Point defects in crystals that contain aluminium: calculated maximum shift of a host atom, defect formation energy, gap between filled and empty levels and outward shift of the neighbours

The maximum shift of a host atom, defect formation energy, gap between filled and empty levels and outward shift of the neighbours given here for 8 point defects in crystals that contain aluminium are results of r2SCAN calculations run in the unnamed code.

```
crystal,crystal structure,defect,max. shift of a host atom (Å),defect formation energy (eV),gap between filled and empty levels (eV),mean outward shift of neighbours (Å)
Al5GaAs3P3,P3m1,"P-on-Ga antisite, cell of 48 atoms",0.05,2.92,0.0,0.0
Al5HO8,P6_3mc,"O vacancy (site 4 of 4), cell of 27 atoms",0.18,7.36,4.4,-0.1
Al3In3Sb5As,Pmm2,"Sb-on-In antisite (site 3 of 3), cell of 24 atoms",0.18,1.90,0.1,0.1
AlGaIn2N4,P3m1,"Al vacancy, cell of 31 atoms",0.34,8.40,0.4,0.3
AlIn3P4,P-43m,"P-on-In antisite, cell of 32 atoms",0.09,2.84,0.5,-0.1
InAlN2,I-42d,"N vacancy, cell of 31 atoms",0.20,3.59,0.0,0.2
Al2Ga2SbAs3,Amm2,"As vacancy (site 2 of 2), cell of 47 atoms",0.58,4.11,0.0,-0.2
ScAlN2,C2/m,"Al-on-Sc antisite (site 1 of 2), cell of 24 atoms",0.08,1.45,1.5,-0.1
```

Of all entries, the Al vacancy in AlGaIn2N4 has the highest defect formation energy (8.40 eV) and the Al-on-Sc antisite in ScAlN2 the lowest defect formation energy (1.45 eV). Crystals with a larger maximum shift of a host atom tend to have a higher defect formation energy. The tendency does not hold for the Sb-on-In antisite in Al3In3Sb5As and the P-on-Ga antisite in Al5GaAs3P3. Although the Sb-on-In antisite in Al3In3Sb5As has a larger maximum shift of a host atom, 0.18 Å against 0.05 Å, its defect formation energy of 1.90 eV is lower than the 2.92 eV of the P-on-Ga antisite in Al5GaAs3P3.